We calculated the Fermi velocity and density of states near the Fermi level of 7 crystals that contain germanium with LDA, running the calculations in GPAW. The table gathers the results. Before these calculations, the crystal structures had been relaxed with a different method, rev-vdW-DF2. The mean atomic mass was not calculated in the usual sense. You can get it from the formula alone.

| crystal | structure | mean atomic mass (u) | mean Fermi velocity (×10⁵ m/s) | DOS within 0.2 eV of the Fermi level (states/eV per atom) |
|---|---|---|---|---|
| WGe2 | I4/mmm | 109.7 | 4.655 | 0.3 |
| VGe2As | R3m | 67.8 | 2.755 | 0.7 |
| GeTeSe | P3m1 | 93.1 | 9.452 | 0.6 |
| VGe2Bi | R3m | 101.3 | 2.381 | 0.8 |
| Ge2PbC | P3m1 | 91.1 | 5.581 | 0.5 |
| GeSe2 | CdI2 type | 76.9 | 3.390 | 0.3 |
| VGe2Sb | R3m | 79.5 | 2.376 | 0.8 |

- Averaged over the 3 crystals that contain vanadium, the density of states near the Fermi level is 0.8 states/eV per atom, compared with 0.4 states/eV per atom for the remaining crystals.
- A crystal with a higher density of states near the Fermi level will, more often than not, have a lower Fermi velocity.
- Not every pair follows this rule. GeTeSe has a higher density of states near the Fermi level than GeSe2 (0.6 states/eV per atom against 0.3 states/eV per atom), yet its Fermi velocity is higher: 9.452 ×10⁵ m/s against 3.390 ×10⁵ m/s.